This table contains 7 crystals that contain platinum. Their mean nearest-neighbour distance, effective electron mass, band gap and density were computed with PBE in VASP 6.6.1.

```
crystal,mean nearest-neighbour distance (Å),electron mass (mₑ),band gap (eV),density (g/cm³)
Rb2PtC2 (P-3m1),2.19,0.3,1.077,4.764
TiPt2SnS8 (C2/m),2.43,0.4,0.388,5.210
Ti2NiPtSi2 (P-4m2),2.45,1.0,0.489,7.111
Zr3PtS8 (R-3m),2.50,0.4,0.474,4.411
PtPbBr6 (R-3m),2.58,0.5,1.099,4.356
Zr2Pt2SiGe (R3m),2.65,1.2,1.253,9.538
K2PtBr4 (P4/mmm),2.75,0.8,1.424,3.907
```

A general tendency is observed for the effective electron mass and the mean nearest-neighbour distance to rise together. The tendency is not followed by Ti2NiPtSi2 and PtPbBr6. Although the effective electron mass of Ti2NiPtSi2 is larger (1.0 mₑ against 0.5 mₑ), its mean nearest-neighbour distance is smaller than that of PtPbBr6 (2.45 Å against 2.58 Å). The effective electron mass ranges from 0.3 mₑ for Rb2PtC2 to 1.2 mₑ for Zr2Pt2SiGe.